# Calculated band gaps of crystals that contain oxygen

For 7 crystals that contain oxygen, the table gives the band gaps as obtained from SCAN calculations carried out with VASP 6.6.1. The crystal structures used here had been relaxed beforehand with r2SCAN. The mean atomic mass is simply obtained from the formula, whereas the other values come from the calculations.

```
crystal            structure  mean atomic mass (u)  band gap (eV)
IrO2                  rutile                 74.74          0.000
Mg2VInO6                  Cc                 31.04          2.393
SrGeO3      cubic perovskite                 41.65          0.718
Zn2CdO3                 Imm2                 48.53          0.484
Zr6CO                   P312                 71.92          0.000
ZrSiGeO6                  P2                 31.99          5.062
Sr3Hf2NbO9            P4/mmm                 57.12          0.000
```

As a rule, though not always, a crystal with a higher mean atomic mass has a smaller band gap. The trend does not hold for ZrSiGeO6 and Mg2VInO6. With 31.99 u, ZrSiGeO6 has the higher mean atomic mass (against 31.04 u for Mg2VInO6), but its band gap is larger: 5.062 eV against 2.393 eV.

Whether each of these crystals can be made is a question these calculations do not answer, and some of them exist only on paper.